The data set covers 8 crystals of space group I4_1/amd. For each crystal it gives formation energy, mean nearest-neighbour distance and band gap, calculated with PBE+D3(BJ) using VASP 6.6.1.

<table>
<tr><th>crystal</th><th>formation energy (eV/atom)</th><th>mean nearest-neighbour distance (Å)</th><th>band gap (eV)</th></tr>
<tr><td>MgZnO2</td><td>−2.11</td><td>2.1004</td><td>1.870</td></tr>
<tr><td>ZrS2</td><td>−1.55</td><td>2.5338</td><td>0.196</td></tr>
<tr><td>NaI</td><td>−1.38</td><td>3.0918</td><td>2.642</td></tr>
<tr><td>ZrSe2</td><td>−1.19</td><td>2.6547</td><td>0.000</td></tr>
<tr><td>NaBiS2</td><td>−0.87</td><td>2.8053</td><td>0.829</td></tr>
<tr><td>CuCl</td><td>−0.38</td><td>2.1344</td><td>1.448</td></tr>
<tr><td>AuCl</td><td>−0.20</td><td>2.3136</td><td>1.527</td></tr>
<tr><td>AuBr</td><td>−0.16</td><td>2.4327</td><td>1.753</td></tr>
</table>

The band gap ranges from 0.000 eV for ZrSe2 to 2.642 eV for NaI. The band gap does not follow the mean nearest-neighbour distance in any clear way here.